# Net spin moments per atom of crystals of four elements

The table below lists net spin moments per atom for 7 crystals of four elements, calculated with revPBE in SIESTA. All structures had first been relaxed using PBE. The mean atomic mass column comes from the formulas, not from the calculations.

| crystal | structure | net moment per atom (μB) | mean atomic mass (u) |
|---|---|---|---|
| NiAu2Pd2Pt3 | Fmm2 | 0.2 | 156.34 |
| ZnCdFeNi | Pmm2 | 0.8 | 73.08 |
| MnFeNi2Ge2 | P-3m1 | 0.9 | 62.24 |
| MnFeNi2Ge2 | P-6m2 | 0.9 | 62.24 |
| Fe2CoNi8Pd | P4/mmm | 1.1 | 62.22 |
| Sr2HfRuO6 | I4/m | 0.2 | 55.08 |
| La2AlFeO6 | C2/m | 0.5 | 45.66 |

Knowing the mean atomic mass of a crystal here says little about its net spin moment per atom.